Calculated ionisation energy, band gap and electron affinity for films with (110) faces

The table contains 10 films with (110) faces together with their ionisation energy, band gap and electron affinity, which were calculated with PBE+D4 in VASP 6.6.1. All crystals had first been relaxed with PBEsol, and these structures were then used for the calculations.

```
crystal      crystal structure                    film  ionisation energy (eV)  band gap (eV)  electron affinity (eV)
In2AsP(110)                  –   9 Å, P at the surface                   5.094          0.921                    4.17
InAs(110)                    –  9 Å, As at the surface                   4.885          0.869                    4.02
ZnSe(110)          zinc blende                  10.0 Å                   5.625          1.856                    3.77
MgZnO2(110)             P4/mmm                   4.2 Å                   4.527          1.250                    3.28
AlN(110)             rock salt                  22.9 Å                   4.531          1.268                    3.26
Si2N2O(110)             Cmc2_1                  14.1 Å                   6.703          3.741                    2.96
CaSO4(110)               F-43m                  12.0 Å                   7.305          4.792                    2.51
RbI(110)             CsCl type                   9.2 Å                   4.886          3.148                    1.74
Rb2IBr(110)             P4/mmm                  14.2 Å                   5.715          4.082                    1.63
RbBr(110)            CsCl type                  11.5 Å                   5.133          3.658                    1.48
```

Of all the crystals in the table, CaSO4(110) had the largest band gap (4.792 eV), and InAs(110) had the smallest band gap (0.869 eV). Crystals with a higher ionisation energy tended to have a larger band gap as well. An exception to this was In2AsP(110): its ionisation energy (5.094 eV) was higher than that of AlN(110) (4.531 eV), but its band gap (0.921 eV) was smaller than that of AlN(110) (1.268 eV). For the 3 crystals that contain rubidium, the mean band gap came to 3.629 eV, compared with 2.100 eV for all the others. In2AsP(110) and RbBr(110) had almost the same ionisation energy (5.094 eV and 5.133 eV), but their band gap differed clearly, at 0.921 eV and 3.658 eV.